Crystals that contain tin and their density and volume per atom

This table collects density and volume per atom for 12 crystals that contain tin, each calculated with PBE+D3(BJ) in GPAW.

| crystal | density (g/cm³) | volume per atom (Å³) |
|---|---|---|
| Sn4TeSe4S3 (P3m1) | 5.599 | 25.1 |
| GeSnS4 (I4_1/a) | 3.730 | 23.7 |
| PtSnTe2SeS (P3m1) | 7.974 | 23.6 |
| TiSnSe4 (P-3m1) | 5.778 | 23.1 |
| HgSnS3 (R-3) | 6.095 | 22.6 |
| GeSnSe2S2 (Pm) | 5.124 | 22.3 |
| HfSnS4 (P2/m) | 5.294 | 22.2 |
| AlSn (C2/m) | 5.442 | 22.2 |
| Ti3SnSe8 (P-3m1) | 5.604 | 22.1 |
| ReSn3Se2S6 (P3m1) | 5.814 | 21.2 |
| TiPtSn2S8 (P2/m) | 5.048 | 20.2 |
| ZnCd2SnO4 (Amm2) | 7.103 | 13.8 |

The highest density in the table belongs to PtSnTe2SeS, at 7.974 g/cm³, and the lowest to GeSnS4, at 3.730 g/cm³. No clear trend links volume per atom to density in this set. Dividing the mean atomic mass in u by the volume per atom in Å³ and multiplying by 1.6605 gives the density in g/cm³. Similar volumes per atom (23.7 Å³ for GeSnS4, 23.6 Å³ for PtSnTe2SeS) do not bring similar densities here: 3.730 g/cm³ against 7.974 g/cm³.